Band gaps of crystals that contain oxygen from calculation

The band gaps shown in the table for 10 crystals that contain oxygen are not measured but computed, using LDA as implemented in VASP 6.6.1. It should be kept in mind that the geometries come from a prior relaxation with PBE. Mean atomic mass is included for comparison, but it comes from the formula and not from the calculations.

| crystal | structure | band gap (eV) | mean atomic mass (u) |
|---|---|---|---|
| Sr2HfPbO6 | P4/mmm | 0.59 | 65.69 |
| La4Y2O9 | C2/m | 3.78 | 58.50 |
| Ba2TiSnO6 | Pmm2 | 1.68 | 53.72 |
| ZrHf2TiO8 | P-42m | 3.28 | 52.01 |
| Cu2O | Pn-3m | 0.49 | 47.70 |
| TiWO5 | I4mm | 0.58 | 44.53 |
| ZnCuO2 | R3m | 0.00 | 40.23 |
| AlGaTeO6 | P-42_1m | 1.18 | 35.59 |
| AlGaO3 | R-3 | 3.70 | 28.94 |
| NaCaAsO4 | Pnma | 3.47 | 28.86 |

La4Y2O9 stands out with a band gap of 3.78 eV, the largest in the table, while the band gap of ZnCuO2, at 0.00 eV, is the smallest. In this table, the band gap and the mean atomic mass show no clear relation to each other.